For 10 crystals of space group Fd-3m we calculated the formation energies with PBEsol, using Quantum ESPRESSO. The results are collected in the table below. Note for newcomers: the mean atomic mass column comes from the chemical formula, not from the calculations.

```
crystal   mean atomic mass (u)  formation energy (eV/atom)
PbSnS2                      98                       −0.51
CsAlS2                      56                       −1.08
Nb2CN                       53                       −0.95
CsAlSe2                     79                       −0.81
Ta2Pb2O7                    81                       −2.31
Al3O4                       21                       −2.62
CsAlO2                      48                       −2.59
RbOs2Se6                   104                        0.00
TiTaC2                      63                       −0.86
AuO2                        76                        0.25
```

The table shows a positive tendency between formation energy and mean atomic mass. A higher formation energy mostly comes with a higher mean atomic mass. When TiTaC2 and Ta2Pb2O7 are compared, the tendency is reversed: TiTaC2 has the higher formation energy, −0.86 eV/atom against −2.31 eV/atom, yet its mean atomic mass is lower, 63 u against 81 u.